Calculated mean nearest-neighbour distance, band gap and density are given here for 17 crystals that contain oxygen. The method is LDA, and the program is GPAW. The column of mean atomic mass needs no calculation. The formula fixes it. The volumes here come from LDA. They are usually slightly too small, so the densities are slightly too high.

| crystal | structure | mean nearest-neighbour distance (Å) | band gap (eV) | density (g/cm³) | mean atomic mass (u) |
|---|---|---|---|---|---|
| CO2 | P6_222 | 1.3760 | 6.37 | 3.09 | 15 |
| YPO4 | I4_1/amd | 1.6653 | 6.03 | 4.41 | 31 |
| LaYO3 | P3m1 | 2.2835 | 4.00 | 6.45 | 55 |
| LuTaSi2O8 | I-4m2 | 1.7094 | 3.58 | 7.06 | 45 |
| TiO2 | P3_121 | 1.7938 | 3.48 | 2.30 | 27 |
| BaSrTiSnO6 | F-43m | 2.1258 | 3.19 | 6.44 | 49 |
| HfGeO4 | I-4m2 | 1.9157 | 3.14 | 7.25 | 53 |
| Ca2ScTaO6 | Fm-3m | 2.1191 | 3.12 | 5.41 | 40 |
| HfPbO3 | R3m | 2.0874 | 2.97 | 10.40 | 87 |
| SrPtTeO6 | P312 | 1.9970 | 2.40 | 6.88 | 56 |
| LuGaO3 | P6_3/mmc | 1.9887 | 2.25 | 8.27 | 59 |
| SnO2 | CdI2 type | 2.0760 | 2.06 | 6.45 | 50 |
| MoO3 | ReO3 type | 1.8733 | 0.00 | 4.54 | 36 |
| Sr2ZrRuO6 | P4/mbm | 2.0909 | 0.00 | 6.31 | 46 |
| CdCuO2 | P4/mmm | 2.0292 | 0.00 | 7.90 | 52 |
| CdO | rock salt | 2.3152 | 0.00 | 8.59 | 64 |
| HfTi2VO8 | P2 | 1.9046 | 0.00 | 5.45 | 38 |

At 2.3152 Å, CdO has the largest mean nearest-neighbour distance in the table. At the other end stands CO2, with 1.3760 Å. In most pairs of crystals, the one with the higher mean atomic mass also has the larger mean nearest-neighbour distance. One exception is HfGeO4. Its mean atomic mass of 53 u exceeds the 40 u of Ca2ScTaO6. Its mean nearest-neighbour distance, 1.9157 Å, is nevertheless smaller than the 2.1191 Å of Ca2ScTaO6.